Table of densities of states near the Fermi level for crystals that contain molybdenum

Using PBE+rVV10L as implemented in VASP 6.6.1, the densities of states near the Fermi level of 13 crystals that contain molybdenum were calculated. The results are shown below. Before these calculations, the structures were relaxed with PBE+D3(BJ). The mean atomic mass follows from the formula, so it is not a calculated result.

```
crystal    structure  DOS within 0.2 eV of the Fermi level (states/eV per atom)  mean atomic mass (u)
TaMoTeSe3       P3m1                                                       0.46                 106.9
ReMoTe2S2         Cm                                                       0.44                 100.2
ReMoTe2S2      P-6m2                                                       0.36                 100.2
ReMoSe4        P-6m2                                                       0.55                  99.7
TaMoTe2S2      P-6m2                                                       0.59                  99.4
NbMoTeSe3       P3m1                                                       0.47                  92.2
TiMoTeSe3       P3m1                                                       0.31                  84.7
YMoSe3          P3m1                                                       0.48                  84.4
NbMoSe4        P-6m2                                                       0.46                  84.1
ReMoSe2S2         Cm                                                       0.42                  84.0
TaMoSeS3        P3m1                                                       0.41                  75.3
MoPBr          P-6m2                                                       0.89                  68.9
VMoSe2S2       P-6m2                                                       0.43                  61.5
```

MoPBr shows the highest density of states near the Fermi level in the table (0.89 states/eV per atom), while the lowest belongs to TiMoTeSe3 (0.31 states/eV per atom). No clear connection between the mean atomic mass and the density of states near the Fermi level can be seen among these crystals. Averaged over the 9 crystals that contain selenium, the density of states near the Fermi level is 0.44 states/eV per atom, compared with 0.57 states/eV per atom for the rest.

Whether each of these crystals can actually be made is not decided by such calculations, and some exist only on paper.